## Crystals that contain zinc: volume per atom and density

The table below lists the volume per atom and density of 14 crystals that contain zinc, all calculated with PET-MAD-S 1.6+D3(BJ) in UPET 0.3.1.

| crystal | structure | volume per atom (Å³) | density (g/cm³) |
|---|---|---|---|
| Mg2Zn2SeS3 | R3m | 21.547 | 3.42 |
| LiZnP | half-Heusler | 15.126 | 3.78 |
| ZnCO3 | R-3c | 9.258 | 4.50 |
| CdZnS2 | R3m | 22.008 | 4.56 |
| Zn7Se3S4 | R3m | 20.585 | 4.74 |
| Zn3P2 | Ia-3 | 17.860 | 4.80 |
| LiZnAs | half-Heusler | 16.687 | 4.88 |
| MgZn3O4 | Amm2 | 11.676 | 5.06 |
| MgZn3Si2Ge2N8 | P1 | 10.781 | 5.14 |
| Zn5Se4S | R3m | 21.701 | 5.16 |
| Zn2GeSnAs4 | I-4 | 23.516 | 5.49 |
| ZnSnO2 | Pm | 16.341 | 5.49 |
| ZnCd3Te4 | P-43m | 32.751 | 5.79 |
| Ba2ZnWO6 | Fm-3m | 13.271 | 7.76 |

In this table, the volume per atom and the density show no clear relation. The density of a crystal equals its mean atomic mass over its volume per atom. Taking the mass in u and the volume in Å³, we multiply by 1.6605 to obtain g/cm³.

Of the crystals in the table, ZnCd3Te4 has the largest volume per atom, 32.751 Å³, and ZnCO3 the smallest, 9.258 Å³. Look at Mg2Zn2SeS3 (volume per atom 21.547 Å³, density 3.42 g/cm³) and Zn5Se4S (volume per atom 21.701 Å³, density 5.16 g/cm³): close in the one, clearly apart in the other.